### Point defects in crystals that contain sulfur: change in volume per atom and distance to the site's neighbours

For 11 point defects in crystals that contain sulfur, the change in volume per atom and distance to the site's neighbours were calculated in GPAW with PBE. The results are tabulated here.

```
crystal    crystal structure                                                               defect  change in volume (%)  mean distance to neighbours (Å)
SnPbTeS                  R3m                                                             14.3% Ga                 -1.61                           3.1034
SnSeS                     Cm                                                               25% As                 -0.88                           2.7528
MnGa2S4                  I-4                                                               10% Zn                 -0.83                           2.3514
Ga2Se2S                   P1                                                             8.33% As                 -0.76                           2.4616
In2CS                    R3m                                           Ge-doped, cell of 28 atoms                 -0.61                           1.9466
Li2S                    Immm  Cl-doped, +3.6% biaxial strain in the (110) plane, cell of 48 atoms                  0.16                           2.7208
WSBr                   F-43m                                           Nb-doped, cell of 24 atoms                  1.19                           2.4027
AlInCu2S4                I-4                                           Zn-doped, cell of 32 atoms                  1.85                           2.3689
Mg3B2S6                 Pnnm                                                             16.7% Sb                  2.60                           2.7428
Al2S3                   R-3c                                            I-doped, cell of 30 atoms                  4.29                           2.8727
In2SeS2                   C2                                                               25% Br                  9.96                           3.1574
```

For In2SeS2 with 25% Br the distance to the site's neighbours is 3.1574 Å, the largest distance to the site's neighbours listed. For Ge-doped In2CS it is 1.9466 Å, the smallest distance to the site's neighbours listed. Sorting by the change in volume per atom gives no recognizable order in the distance to the site's neighbours.